## Computed density and mean nearest-neighbour distance of crystals that contain carbon

For 12 crystals that contain carbon, the density and mean nearest-neighbour distance were calculated with SevenNet-l3i5 using SevenNet 0.13.0, and the results are collected in the table.

| crystal | structure | density (g/cm³) | mean nearest-neighbour distance (Å) |
|---|---|---|---|
| Ti4C3N | R-3m | 5.0 | 2.141 |
| ZrHfC2 | P4/mmm | 9.5 | 2.342 |
| YCN | C2/m | 4.5 | 1.698 |
| RbB3C5 | Amm2 | 2.2 | 1.653 |
| LuYIr6C4 | P6/mmm | 15.6 | 2.326 |
| Hf5C2N3 | R-3m | 13.2 | 2.274 |
| TiTaVC3 | P3m1 | 8.6 | 2.154 |
| Ge7C | Cm | 5.2 | 2.249 |
| HfNbAlC | P6_3mc | 8.2 | 2.385 |
| Ta3NbC4 | Pm-3m | 12.6 | 2.243 |
| Ta2NbSi9C12 | P31m | 5.2 | 1.924 |
| Si2GeC3 | P3m1 | 4.0 | 1.800 |

Of the crystals in the table, LuYIr6C4 had the highest density, at 15.6 g/cm³, and RbB3C5 the lowest density, at 2.2 g/cm³. On the whole, the mean nearest-neighbour distance was larger where the density was higher, although the tendency was not strict. Comparing Hf5C2N3 with HfNbAlC went against the tendency: the density of Hf5C2N3 was higher (13.2 g/cm³ against 8.2 g/cm³), yet its mean nearest-neighbour distance was smaller (2.274 Å against 2.385 Å). A further deviation appeared when TiTaVC3 was compared with Ge7C. The mean nearest-neighbour distance of TiTaVC3 came out smaller (2.154 Å against 2.249 Å), although TiTaVC3 had the higher density (8.6 g/cm³ against 5.2 g/cm³).